Calculated values of formation energy, volume per atom and density are given for 15 crystals that contain silver. All calculations were carried out in SevenNet at the SevenNet-l3i5 level. The calculations do not establish that every crystal listed can be made. Some of them are purely hypothetical.

| crystal | formation energy (eV/atom) | volume per atom (Å³) | density (g/cm³) |
|---|---|---|---|
| CdAgN (P-6m2) | 0.5516 | 18.7 | 6.9 |
| NaAg (Fd-3m) | -0.0465 | 22.0 | 4.9 |
| MgScAg2 (Heusler) | -0.2885 | 19.5 | 6.1 |
| MnAg (CsCl type) | 0.2656 | 16.5 | 8.2 |
| Ag8OF3 (P-3m1) | -0.5524 | 15.5 | 8.3 |
| CsAg3O2 (P-3m1) | -0.4079 | 26.2 | 5.2 |
| Ta3AgO8 (Pmmn) | -2.4731 | 14.7 | 7.4 |
| Ag3PO4 (P-43n) | -1.0703 | 14.3 | 6.1 |
| Co2AgIr (Pmmm) | 0.3122 | 13.7 | 12.6 |
| ZrNi4Ag (F-43m) | -0.3699 | 13.3 | 9.0 |
| In2Ag2S3O (Pm) | -0.5162 | 20.9 | 5.5 |
| InAgTeS (R3m) | -0.2487 | 24.0 | 6.6 |
| GaCu2Ag4Si (R-3m) | 0.1071 | 15.9 | 8.6 |
| LaAgSO (I-4m2) | -1.5306 | 20.5 | 6.0 |
| Mn9Ag2IrN3 (P-3m1) | -0.1528 | 12.2 | 8.6 |

An inverse relation between density and volume per atom is observed: a higher density mostly goes with a smaller volume per atom. A counterexample is MnAg, whose density (8.2 g/cm³) is higher than that of Ag3PO4 (6.1 g/cm³) but whose volume per atom (16.5 Å³) is larger than the value for Ag3PO4 (14.3 Å³). A larger volume per atom is found for MnAg than for Ag3PO4, yet MnAg has the higher density. The cause is the mean atomic mass, which is 81.40 u for MnAg and 52.32 u for Ag3PO4. A further exception is found for InAgTeS and LaAgSO: InAgTeS has the higher density (6.6 g/cm³ against 6.0 g/cm³), yet its volume per atom is larger than that of LaAgSO (24.0 Å³ against 20.5 Å³). Although InAgTeS has the larger volume per atom, it is the denser of the two, because its atoms are heavier on average: 95.59 u against 73.71 u for LaAgSO. For Ag3PO4 and LaAgSO, the densities agree closely (6.1 g/cm³ and 6.0 g/cm³), while the volume per atom is 14.3 Å³ for the first and 20.5 Å³ for the second. The 3 crystals that contain sulfur have a mean volume per atom of 21.8 Å³, against 16.9 Å³ for the rest.